## Calculated lattice parameter a and density of crystals of space group Im-3m that contain ruthenium

The following table holds calculated lattice parameter a and density for 13 crystals of space group Im-3m that contain ruthenium. The calculations used PBEsol and were run in Quantum ESPRESSO 7.5. Only the mean atomic mass comes from the formula. It is not an outcome of the calculations.

```
crystal	mean atomic mass (u)	a (Å)	density (g/cm³)
Sc4Al3Ru	45.23	6.5988	4.18
Sc4AlRu3	63.75	6.4133	6.42
AlRu4Si3	64.44	5.8320	8.63
TiAl3Ru4	66.64	5.9855	8.26
TiRu4Si3	67.05	5.8674	8.82
Ti3AlRu4	71.86	6.0499	8.62
Ti3Ru4Si	72.00	6.0097	8.81
Sc3TiRu4	73.38	6.2618	7.94
ScTi3Ru4	74.10	6.1454	8.48
Sc3ZrRu4	78.80	6.3590	8.14
Mn3FeRu12	89.59	7.4342	11.59
ScZr3Ru4	90.36	6.4309	9.03
Rh3Ru5	101.76	6.0465	12.23
```

Knowing the lattice parameter a of a crystal here says little about its mean atomic mass. Taking the 3 crystals that contain silicon as a group, their mean lattice parameter a is 5.9030 Å, against 6.3725 Å for all others. With 7.4342 Å, Mn3FeRu12 has the largest lattice parameter a of all, while the lattice parameter a of AlRu4Si3, 5.8320 Å, is the smallest in the table. Ti3AlRu4 and Rh3Ru5 have nearly the same lattice parameter a, 6.0499 Å and 6.0465 Å, but clearly different mean atomic mass: 71.86 u against 101.76 u.